## Films that contain oxygen: ionisation energy and electron affinity

The following table gives calculated values of ionisation energy and electron affinity for 11 films that contain oxygen. All values were obtained with HSE06 in VASP. Prior to these calculations, all structures were relaxed with PBEsol.

```
crystal           crystal structure                     film  ionisation energy (eV)  electron affinity (eV)
KScO2(11-20)                   R-3m                    6.4 Å                   4.943                     1.1
KSbO2(001)                     C2/c                    9.2 Å                   5.149                     2.2
KLaTiO4(100)                 P4/nmm                    5.7 Å                   5.176                     1.3
AlInO3(10-10)              P6_3/mmc                   11.3 Å                   6.600                     3.8
Mg2ZnCdO4(11-20)               P3m1                    6.6 Å                   6.717                     3.5
Si3SeO5(110)                      –  11 Å, Se at the surface                   7.206                     3.5
V2O5(010)                      Pmmn                   11.5 Å                   7.630                     5.0
Al2O3(0001)                    R-3c                   13.0 Å                   7.892                     1.4
TiO2(101)                  I4_1/amd                   14.0 Å                   8.462                     4.5
HfTiO4(010)                      Pc                   15.8 Å                   8.984                     4.1
SiGeO4(110)                  I4_1md                    6.5 Å                   9.729                     4.9
```

As a rule, though with some exceptions, the crystals with a larger electron affinity are also those with a higher ionisation energy. One departure concerns AlInO3(10-10) and Al2O3(0001). With an electron affinity of 3.8 eV, AlInO3(10-10) exceeds Al2O3(0001) (1.4 eV), while its ionisation energy, at 6.600 eV, is lower than that of Al2O3(0001), at 7.892 eV. A similar exception is presented by V2O5(010) and HfTiO4(010). Of the two, V2O5(010) has the larger electron affinity (5.0 eV and 4.1 eV, respectively), while its ionisation energy of 7.630 eV is nonetheless lower than the value of 8.984 eV obtained for HfTiO4(010). Of the crystals listed, SiGeO4(110) has the highest ionisation energy, at 9.729 eV, and KScO2(11-20) the lowest ionisation energy, at 4.943 eV. A mean ionisation energy of 5.089 eV is found for the 3 crystals that contain potassium, as against 7.902 eV for the rest of the table.